You'll find 9 point defects in crystals that contain phosphorus listed below together with their substitution energy, change in volume per atom and distance to the site's neighbours, each calculated with PBE using the unnamed code.

```json
[
  {"crystal": "Al6As3P2N", "crystal structure": "P31m", "defect": "Sn-doped, cell of 36 atoms", "substitution energy (eV)": 2.276, "change in volume (%)": 1.920, "mean distance to neighbours (Å)": 2.35},
  {"crystal": "GaInAsP", "crystal structure": "R3m", "defect": "Ge-doped, cell of 28 atoms", "substitution energy (eV)": 1.559, "change in volume (%)": 1.026, "mean distance to neighbours (Å)": 2.56},
  {"crystal": "LaFe4P12", "crystal structure": "Im-3", "defect": "Se-doped, cell of 34 atoms", "substitution energy (eV)": 0.146, "change in volume (%)": 0.974, "mean distance to neighbours (Å)": 2.39},
  {"crystal": "Al3AsP2", "crystal structure": "P3m1", "defect": "Ge-doped, cell of 24 atoms", "substitution energy (eV)": 1.779, "change in volume (%)": 0.356, "mean distance to neighbours (Å)": 2.47},
  {"crystal": "Ta2AsP", "crystal structure": "Imm2", "defect": "Si-doped, cell of 36 atoms", "substitution energy (eV)": 1.360, "change in volume (%)": 0.330, "mean distance to neighbours (Å)": 2.59},
  {"crystal": "TiZn3AgP4", "crystal structure": "P-43m", "defect": "S-doped, cell of 36 atoms", "substitution energy (eV)": -1.549, "change in volume (%)": 0.074, "mean distance to neighbours (Å)": 2.55},
  {"crystal": "MgGeP2", "crystal structure": "Pna2_1", "defect": "Al-doped, cell of 32 atoms", "substitution energy (eV)": -0.117, "change in volume (%)": 0.036, "mean distance to neighbours (Å)": 2.37},
  {"crystal": "Nb4As3P", "crystal structure": "C2", "defect": "Se-doped, cell of 32 atoms", "substitution energy (eV)": -0.008, "change in volume (%)": 0.003, "mean distance to neighbours (Å)": 2.61},
  {"crystal": "Ba3P4", "crystal structure": "Fdd2", "defect": "La-doped, cell of 28 atoms", "substitution energy (eV)": -0.051, "change in volume (%)": -2.139, "mean distance to neighbours (Å)": 3.17}
]
```

If you compare two crystals, the one with the higher substitution energy usually has the larger change in volume per atom as well. The trend breaks down for Se-doped Nb4As3P and S-doped TiZn3AgP4. Although Se-doped Nb4As3P has the higher substitution energy of the two (−0.008 eV and −1.549 eV), its change in volume per atom is smaller than that of S-doped TiZn3AgP4 (0.003 % and 0.074 %). The mean substitution energy is 1.393 eV for the 5 crystals that contain arsenic and −0.393 eV for all the others.

Each defect is neutral, and its energy is taken relative to the pure elements for the atoms exchanged.